Table of mean nearest-neighbour distance and formation energy for crystals of space group I-42m

I ran PBEsol calculations in CP2K 2026.2 on 12 crystals of space group I-42m to get their mean nearest-neighbour distance and formation energy. The table gives the results.

```
crystal     mean nearest-neighbour distance (Å)  formation energy (eV/atom)
AlCd2AgSe4                               2.5068                     -0.5649
Ga4SbAs3                                 2.4968                     -0.2386
Li2CoSnS4                                2.3152                     -0.7076
NaLaSn2O6                                2.1702                     -1.9825
KHf2BiO6                                 2.1698                     -2.7388
NaLaTi2O6                                2.0591                     -3.1075
ZnGa2SnN4                                1.9958                     -0.2964
Cs3NbO8                                  1.9107                     -1.4753
Rb3NbO8                                  1.8739                     -1.4646
K3NbO8                                   1.8422                     -1.4725
Na3NbO8                                  1.7666                     -1.3834
Li3NbO8                                  1.6867                     -1.4331
```

Ga4SbAs3 has the highest formation energy in the table, -0.2386 eV/atom, and NaLaTi2O6 the lowest, -3.1075 eV/atom. As far as I can tell, the mean nearest-neighbour distance and the formation energy vary independently in this table. Averaged over the 8 crystals that contain oxygen, the formation energy is -1.8822 eV/atom. For the rest it is -0.4519 eV/atom.

Some of these crystals exist only on paper, and calculations like these do not show which of them can be made.